**Table of volume per atom and band gap on the k-point mesh for crystals of space group R-3c that contain oxygen**

In the following table, 8 crystals of space group R-3c that contain oxygen are compared by their volume per atom and band gap on the k-point mesh, as calculated with PBE+U in VASP 6.6.1. Zero stands for any gap under 0.1 eV. The mean atomic mass is not a calculated result but follows directly from the chemical formula.

| crystal | volume per atom (Å³) | mean atomic mass (u) | gap on the k-point mesh (eV) |
|---|---|---|---|
| Sr3Cr2O6 | 13.6 | 42 | 2.6 |
| Sr3ScNiO6 | 13.7 | 42 | 0.0 |
| CaMn3PtO6 | 12.5 | 45 | 1.9 |
| Ba3ZnCrO6 | 15.4 | 57 | 1.3 |
| Ca3MnZnO6 | 11.9 | 31 | 2.4 |
| Sr3NiRuO6 | 13.8 | 47 | 0.0 |
| Ca3InCoO6 | 12.2 | 35 | 2.6 |
| Ba3NaVO6 | 16.1 | 53 | 2.1 |

At 16.1 Å³, Ba3NaVO6 has the largest volume per atom in the table, and Ca3MnZnO6, at 11.9 Å³, has the smallest. Crystals with a larger volume per atom generally have a higher mean atomic mass as well.

Against this tendency, the mean atomic mass of Sr3ScNiO6 is lower than that of CaMn3PtO6, 42 u as opposed to 45 u, even though Sr3ScNiO6 has the larger volume per atom of the two (13.7 Å³ as opposed to 12.5 Å³). Separating the 3 crystals that contain calcium from the rest gives mean volume per atom values of 12.2 Å³ and 14.5 Å³ respectively. Such calculations leave open whether all the crystals listed can be made, and some exist only as theoretical structures.